A data brief on crystals that contain tin: effective electron mass and band gap

Listed here are 9 crystals that contain tin together with their effective electron mass and band gap. The values come from PBEsol calculations run in CP2K.

| crystal | electron mass (mₑ) | band gap (eV) |
|---|---|---|
| Ge3SnO8 (P2/m) | 0.2 | 0.592 |
| SiGeSn2O8 (Pm) | 0.2 | 0.911 |
| SrCaSn2O6 (Amm2) | 0.2 | 1.355 |
| CeSnO4 (P4/mmm) | 0.2 | 0.331 |
| CsRbSnPbCl6 (P2/m) | 0.3 | 1.521 |
| SnO2 (Fddd) | 0.4 | 1.740 |
| Sr4SnPbO8 (C2/m) | 0.5 | 1.744 |
| Hf3SnO8 (C222) | 0.8 | 3.794 |
| HfTiSn2O8 (P3m1) | 5.4 | 3.693 |

The band gap is largest for Hf3SnO8 and smallest for CeSnO4, with values of 3.794 eV and 0.331 eV. In most cases, a crystal whose effective electron mass is larger also has a larger band gap. For HfTiSn2O8 and Hf3SnO8, the relation is reversed. The effective electron mass of HfTiSn2O8 is larger (5.4 mₑ against 0.8 mₑ), but its band gap is smaller (3.693 eV against 3.794 eV).

PBEsol usually gives band gaps that are smaller than those measured.